**Calculated minimum direct gaps of crystals that contain silicon**

Calculated minimum direct gaps are given for 15 crystals that contain silicon, using LAK as implemented in VASP. Before the present calculations, each structure was relaxed with r2SCAN. No calculation enters the mean atomic mass, which is fixed by the formula.

| crystal | structure | mean atomic mass (u) | minimum direct gap (eV) |
|---|---|---|---|
| SnSiO4 | P-6m2 | 35.1 | 3.638 |
| SnSiO4 | P2_1/c | 35.1 | 3.085 |
| MnSiN2 | Pna2_1 | 27.8 | 3.069 |
| HfSi3C4 | P3m1 | 38.8 | 1.818 |
| Si9C | I-4 | 26.5 | 1.716 |
| TiSi4C5 | R3m | 22.0 | 1.605 |
| SiGe | P3m1 | 50.4 | 1.429 |
| Si7Ge9 | Cm | 53.1 | 1.064 |
| Si3Sn | C2/m | 50.7 | 0.856 |
| Si5Sn3 | Pm | 62.1 | 0.847 |
| SiPbP2 | I-42d | 74.3 | 0.767 |
| Si11Sn | Cm | 35.6 | 0.545 |
| Si2Ge3Sn | Pmn2_1 | 65.5 | 0.510 |
| SiGe10Sn | Pm | 72.8 | 0.457 |
| Si3Ge2SnC2 | Pm | 46.5 | 0.345 |

Minimum direct gaps range from 0.345 eV for Si3Ge2SnC2 to 3.638 eV for SnSiO4 (P-6m2). A higher mean atomic mass mostly goes with a smaller minimum direct gap, though not in every case. This does not hold for Si7Ge9 and Si11Sn: Si7Ge9 has the higher mean atomic mass (53.1 u against 35.6 u), but its minimum direct gap is larger (1.064 eV against 0.545 eV).